Maximum zone-centre phonon frequency without LO shift, elastic constant C12, elastic constant C13 and mean nearest-neighbour distance across crystals of space group P4/mmm

The table below lists 18 crystals of space group P4/mmm with their maximum zone-centre phonon frequency without LO shift, elastic constant C12, elastic constant C13 and mean nearest-neighbour distance, all calculated with PBEsol in VASP.

| crystal | max. phonon at Γ, no LO shift (cm⁻¹) | C12 (GPa) | C13 (GPa) | mean nearest-neighbour distance (Å) |
|---|---|---|---|---|
| FeCo2Pt3 | 262.8 | 106.91 | 180 | 2.631 |
| NiSi | 271.3 | 142.17 | 180 | 2.452 |
| Ta2WMo3 | 254.7 | 166.13 | 171 | 2.744 |
| InPt5P | 350.8 | 235.34 | 169 | 2.532 |
| TaMo3 | 255.9 | 165.61 | 164 | 2.731 |
| NiAg2Rh | 234.2 | 110.37 | 144 | 2.669 |
| TiCu2Au | 228.1 | 161.14 | 134 | 2.630 |
| YAlN2 | 609.7 | 76.29 | 101 | 2.276 |
| TiNiSi4 | 395.3 | 93.40 | 100 | 2.385 |
| Al5CuRuW | 389.2 | 142.12 | 98 | 2.616 |
| BaHf2SnO6 | 771.5 | 96.18 | 89 | 2.226 |
| K3Ta2NbO9 | 829.8 | 77.72 | 78 | 2.158 |
| HfTiAsC | 483.6 | 137.93 | 51 | 2.386 |
| NaCdO2 | 448.9 | 103.89 | 48 | 2.243 |
| CdHgTeS | 166.2 | 60.34 | 48 | 2.861 |
| NaCu4Se3 | 203.6 | 29.53 | 46 | 2.522 |
| HfTaGe2 | 260.6 | 168.46 | 40 | 2.634 |
| SrLi2PbH6 | 1199.8 | 16.77 | 18 | 2.016 |

Among these crystals, SrLi2PbH6 has the highest maximum zone-centre phonon frequency without LO shift, at 1199.8 cm⁻¹, and CdHgTeS the lowest maximum zone-centre phonon frequency without LO shift, at 166.2 cm⁻¹. There is a general tendency for the maximum zone-centre phonon frequency without LO shift to be lower in crystals whose mean nearest-neighbour distance is larger. Not every pair follows this. Although HfTaGe2 has a larger mean nearest-neighbour distance than NaCu4Se3 (2.634 Å against 2.522 Å), its maximum zone-centre phonon frequency without LO shift is higher (260.6 cm⁻¹ against 203.6 cm⁻¹). If we separate out the 3 crystals that contain oxygen, their maximum zone-centre phonon frequency without LO shift averages 683.4 cm⁻¹. For the rest, the average is 371.1 cm⁻¹.